Using SevenNet-0+D3(BJ) in SevenNet, the mean nearest-neighbour distance and surface energy were calculated for 12 films that contain magnesium, and these values make up the table below.

| crystal | crystal structure | film | mean nearest-neighbour distance (Å) | surface energy (J/m²) |
|---|---|---|---|---|
| MgSnN2(11-20) | P3m1 | 3.5 Å | 1.9730 | 1.4 |
| MgO(10-10) | wurtzite | 5.7 Å | 1.8946 | 1.6 |
| Mg2ZnO3(001) | Immm | 18.1 Å | 2.0767 | 2.5 |
| MgCdS2(11-20) | R3m | 6.1 Å | 2.4215 | 0.7 |
| MgSe(110) | zinc blende | 8.4 Å | 2.5205 | 0.7 |
| Mg2ZnCdS4(11-20) | P3m1 | 8.1 Å | 2.3761 | 0.7 |
| Mg3Zn2O5(001) | Immm | 15.1 Å | 2.0853 | 2.0 |
| MgZn2O3(100) | Cmc2_1 | 4.9 Å | 1.9135 | 1.2 |
| MgZnO2(11-20) | P3m1 | 6.5 Å | 1.9225 | 1.4 |
| MgSnP2(110) | I-42d | 8.4 Å | 2.4865 | 0.8 |
| MgSnO3(11-20) | R-3 | 5.3 Å | 2.0137 | 1.5 |
| MgHgTe2(11-20) | R3m | 9.2 Å | 2.7550 | 0.4 |

Of all the crystals in the table, Mg2ZnO3(001) has the highest surface energy at 2.5 J/m², while MgHgTe2(11-20) has the lowest surface energy at 0.4 J/m². There is a tendency in the table for a higher surface energy to go together with a smaller mean nearest-neighbour distance, even if not every crystal fits it. Not all crystals fit this pattern, as the case of Mg3Zn2O5(001) and MgZn2O3(100) shows: the surface energy of Mg3Zn2O5(001) is higher (2.0 J/m² against 1.2 J/m²), while its mean nearest-neighbour distance is larger (2.0853 Å against 1.9135 Å). A mean surface energy of 1.7 J/m² is found for the 6 crystals that contain oxygen, against 0.8 J/m² for all the others.